I calculated the ionisation energy, electron affinity and mean nearest-neighbour distance of 7 sheets that contain lead with r2SCAN. The program used was the unnamed code. The results are collected in the table.

```
crystal   ionisation energy (eV)  electron affinity (eV)  mean nearest-neighbour distance (Å)
GePbS2                     4.619                   2.934                                 2.49
PbS                        4.637                   2.504                                 2.66
PbI2                       6.697                   3.759                                 3.26
CdPb2Br6                   7.201                   3.721                                 2.86
Cd2PbBr6                   7.241                   3.402                                 2.83
PbBr2                      7.278                   4.103                                 3.06
PbCl2                      7.589                   4.108                                 2.92
```

The largest mean nearest-neighbour distance in the table belongs to PbI2 (3.26 Å). The smallest mean nearest-neighbour distance belongs to GePbS2 (2.49 Å). Crystals with a larger electron affinity tend to have a larger mean nearest-neighbour distance as well. This is a general trend and not a strict rule. Comparing PbCl2 and PbI2 shows an exception. The electron affinity is larger for PbCl2 (4.108 eV) than for PbI2 (3.759 eV). The mean nearest-neighbour distance, however, is smaller for PbCl2 (2.92 Å) than for PbI2 (3.26 Å).